Data set: mean nearest-neighbour distance and surface energy of films with (010) faces

The data set covers 14 films with (010) faces. Their mean nearest-neighbour distance and surface energy are computed values, from PET-OMAD-S calculations run in UPET.

```json
[
  {"crystal": "LiTa2AgTe6(010)", "crystal structure": "C2/m", "film": "3.7 Å", "mean nearest-neighbour distance (Å)": 2.738, "surface energy (J/m²)": 0.53},
  {"crystal": "CaMgC2N4(010)", "crystal structure": "C2/m", "film": "8.6 Å", "mean nearest-neighbour distance (Å)": 1.485, "surface energy (J/m²)": 0.65},
  {"crystal": "AlIn2P3(010)", "crystal structure": "Imm2", "film": "12.2 Å", "mean nearest-neighbour distance (Å)": 2.426, "surface energy (J/m²)": 0.73},
  {"crystal": "LaSi(010)", "crystal structure": "Pnma", "film": "4.0 Å", "mean nearest-neighbour distance (Å)": 2.665, "surface energy (J/m²)": 0.90},
  {"crystal": "TiNbGe2(010)", "crystal structure": "Cmmm", "film": "7.0 Å", "mean nearest-neighbour distance (Å)": 2.599, "surface energy (J/m²)": 1.16},
  {"crystal": "RuPSe(010)", "crystal structure": "P2_1/c", "film": "8.9 Å", "mean nearest-neighbour distance (Å)": 2.310, "surface energy (J/m²)": 1.30},
  {"crystal": "Pt2SiGe(010)", "crystal structure": "Pmc2_1", "film": "12.1 Å", "mean nearest-neighbour distance (Å)": 2.409, "surface energy (J/m²)": 1.87},
  {"crystal": "OsP2(010)", "crystal structure": "Pnnm", "film": "17.7 Å", "mean nearest-neighbour distance (Å)": 2.268, "surface energy (J/m²)": 2.05},
  {"crystal": "Zr2HfTiN2(010)", "crystal structure": "Amm2", "film": "15.4 Å", "mean nearest-neighbour distance (Å)": 2.154, "surface energy (J/m²)": 2.10},
  {"crystal": "TiSi(010)", "crystal structure": "Pnma", "film": "5.5 Å", "mean nearest-neighbour distance (Å)": 2.445, "surface energy (J/m²)": 2.13},
  {"crystal": "TaNbP2(010)", "crystal structure": "Pc", "film": "9.4 Å", "mean nearest-neighbour distance (Å)": 2.468, "surface energy (J/m²)": 2.42},
  {"crystal": "W2MoSi6(010)", "crystal structure": "Fmmm", "film": "7.9 Å", "mean nearest-neighbour distance (Å)": 2.545, "surface energy (J/m²)": 2.47},
  {"crystal": "TiW7(010)", "crystal structure": "Cmmm", "film": "8.9 Å", "mean nearest-neighbour distance (Å)": 2.671, "surface energy (J/m²)": 3.26},
  {"crystal": "WMo2(010)", "crystal structure": "Cmmm", "film": "6.7 Å", "mean nearest-neighbour distance (Å)": 2.658, "surface energy (J/m²)": 3.32}
]
```

There is no discernible trend connecting surface energy with mean nearest-neighbour distance in this set. Of the crystals listed, LiTa2AgTe6(010) has the lowest surface energy (0.53 J/m²) and WMo2(010) the highest (3.32 J/m²).